For 9 crystals of three elements, the table gives the density of states near the Fermi level and formation energy as calculated with LDA in GPAW 26.7.0.

\begin{tabular}{lrrr}
\hline
crystal & structure & DOS within 0.2 eV of the Fermi level (states/eV per atom) & formation energy (eV/atom) \\
\hline
NiCuRu2 & Cm & 1.077 & 0.22 \\
TaWSi & Cmcm & 0.529 & 0.04 \\
TaRuW2 & F-43m & 0.750 & -0.03 \\
Mg3Zr3Tl2 & Amm2 & 0.751 & -0.11 \\
TaWC2 & R-3m & 0.374 & -0.27 \\
WMoSi4 & Cmmm & 0.083 & -0.50 \\
NbMoN2 & P6\_3/mmc & 0.309 & -1.17 \\
TaNbN2 & Pmm2 & 0.077 & -1.58 \\
YSc2N3 & P-3m1 & 0.031 & -2.19 \\
\hline
\end{tabular}

On the whole, the density of states near the Fermi level rises with the formation energy, though not in every case. A counterexample is TaWSi, whose formation energy of 0.04 eV/atom is higher than the -0.11 eV/atom of Mg3Zr3Tl2, while its density of states near the Fermi level, 0.529 states/eV per atom, is lower than the 0.751 states/eV per atom found for Mg3Zr3Tl2. At the extremes of formation energy stand NiCuRu2 with 0.22 eV/atom and YSc2N3 with -2.19 eV/atom. For the 3 crystals that contain nitrogen, the formation energy averages -1.65 eV/atom. The remaining crystals average -0.11 eV/atom.